## Computed outward shift of the neighbours, gap between filled and empty levels and maximum shift of a host atom of point defects in crystals that contain oxygen

The table below lists 9 point defects in crystals that contain oxygen together with their outward shift of the neighbours, gap between filled and empty levels and maximum shift of a host atom, all of which were calculated with PBEsol in GPAW.

| crystal | crystal structure | defect | mean outward shift of neighbours (Å) | gap between filled and empty levels (eV) | max. shift of a host atom (Å) |
|---|---|---|---|---|---|
| SiGe3N4O2 | P1 | O vacancy (next to 2 Ge), cell of 29 atoms | -0.27 | 2.89 | 0.309 |
| HfTi3O8 | Cmmm | Hf-on-Ti antisite (site 1 of 2), cell of 24 atoms | 0.09 | 2.18 | 0.114 |
| NaScO2 | R-3m | O vacancy, cell of 27 atoms | 0.05 | 0.82 | 0.053 |
| GeO2 | P3_221 | Ge vacancy, cell of 26 atoms | -0.22 | 0.34 | 0.647 |
| Zr3SiO8 | Cmmm | O vacancy (next to 3 Zr), cell of 23 atoms | -0.05 | 0.24 | 0.267 |
| Ba2ScCuO4 | P4/mmm | Cu vacancy, cell of 31 atoms | 0.16 | 0.00 | 0.160 |
| NbInSi2O8 | I-4m2 | Si vacancy (site 2 of 2), cell of 35 atoms | 0.08 | 0.00 | 0.196 |
| BaSrZrGeO6 | F-43m | Sr vacancy, cell of 39 atoms | 0.10 | 0.00 | 0.103 |
| Ge3SnO8 | Cmmm | Ge vacancy (site 1 of 2), cell of 23 atoms | 0.10 | 0.00 | 0.175 |

On the whole, the outward shift of the neighbours and the gap between filled and empty levels move in opposite directions: where the outward shift of the neighbours is larger, the gap between filled and empty levels is mostly smaller, with some exceptions. A counterexample is provided by the Hf-on-Ti antisite in HfTi3O8, whose outward shift of the neighbours of 0.09 Å is larger than the -0.05 Å of the O vacancy in Zr3SiO8, while its gap between filled and empty levels (2.18 eV) is nevertheless larger than the 0.24 eV of the O vacancy in Zr3SiO8.